# Films with (11-20) faces and their computed mean nearest-neighbour distance, band gap and surface energy

This table covers 13 films with (11-20) faces. The columns give mean nearest-neighbour distance, band gap and surface energy, calculated with PBE using VASP 6.6.1.

<table>
<tr><th>crystal</th><th>crystal structure</th><th>film</th><th>mean nearest-neighbour distance (Å)</th><th>band gap (eV)</th><th>surface energy (J/m²)</th></tr>
<tr><td>ZnSiN2(11-20)</td><td>R3m</td><td>6.2 Å</td><td>1.7593</td><td>1.4</td><td>1.006</td></tr>
<tr><td>NbSiC2(11-20)</td><td>R3m</td><td>4.8 Å</td><td>1.8945</td><td>0.0</td><td>1.741</td></tr>
<tr><td>ZnS(11-20)</td><td>R3m</td><td>7.7 Å</td><td>2.2921</td><td>2.5</td><td>0.379</td></tr>
<tr><td>InAgS2(11-20)</td><td>R-3m</td><td>3.8 Å</td><td>2.3697</td><td>2.7</td><td>0.052</td></tr>
<tr><td>LuRuS2(11-20)</td><td>R-3m</td><td>7.7 Å</td><td>2.4320</td><td>0.0</td><td>0.724</td></tr>
<tr><td>TaNbAsP(11-20)</td><td>P3m1</td><td>6.7 Å</td><td>2.5056</td><td>0.0</td><td>2.126</td></tr>
<tr><td>In5As2P3(11-20)</td><td>R3m</td><td>4.3 Å</td><td>2.5481</td><td>1.7</td><td>0.407</td></tr>
<tr><td>ZnSiSb2(11-20)</td><td>P3m1</td><td>6.5 Å</td><td>2.5730</td><td>0.0</td><td>0.274</td></tr>
<tr><td>ZnPtSn2(11-20)</td><td>P-3m1</td><td>4.4 Å</td><td>2.6443</td><td>0.0</td><td>0.659</td></tr>
<tr><td>Pb2SeS(11-20)</td><td>P3m1</td><td>10.1 Å</td><td>2.7892</td><td>1.5</td><td>0.116</td></tr>
<tr><td>SrAuBi(11-20)</td><td>P6_3/mmc</td><td>4.9 Å</td><td>2.9084</td><td>0.7</td><td>0.501</td></tr>
<tr><td>LuScBiSb(11-20)</td><td>R3m</td><td>8.6 Å</td><td>2.9331</td><td>0.0</td><td>0.925</td></tr>
<tr><td>Lu(11-20)</td><td>hcp</td><td>8.8 Å</td><td>3.3394</td><td>0.0</td><td>1.133</td></tr>
</table>

For the surface energy, InAgS2(11-20) marks the low end of the table and TaNbAsP(11-20) the high end. The band gap and the surface energy tend to move in opposite directions.

The tendency does not hold for ZnSiN2(11-20) and ZnSiSb2(11-20). ZnSiN2(11-20) has a larger band gap (1.4 eV vs. 0.0 eV). Its surface energy is nonetheless higher (1.006 J/m² vs. 0.274 J/m²). Averaged over the 4 crystals that contain sulfur, the surface energy is 0.318 J/m². The remaining crystals give 0.975 J/m².